Values of density of states near the Fermi level, bulk modulus and Debye temperature for 8 crystals of the Cu3Au type follow. They were calculated with PBEsol in GPAW 26.7.0. The mean atomic mass is not calculated but follows from the formula.

```
crystal  DOS within 0.2 eV of the Fermi level (states/eV per atom)  mean atomic mass (u)  bulk modulus (GPa)  elastic Debye temperature (K)
Li3Cu                                                          0.4                 21.09                  28                            310
LiPt3                                                          0.6                148.05                 214                            324
ZrZn3                                                          0.7                 71.84                 108                            346
ZrCd3                                                          0.8                107.11                  89                            249
ZrHg3                                                          0.8                173.25                 102                            187
Co3Mo                                                          0.9                 68.19                 289                            588
Co3Au                                                          1.0                 93.44                 230                            427
Ti3Zn                                                          1.1                 52.25                 122                            432
```

On the whole, the bulk modulus is higher where the Debye temperature is higher. Compared with ZrHg3, Li3Cu has the higher Debye temperature (310 K against 187 K), yet its bulk modulus of 28 GPa is lower than the 102 GPa of ZrHg3. With only one element changing down its group, the Debye temperature decreases throughout: ZrZn3 346 K, ZrCd3 249 K, ZrHg3 187 K.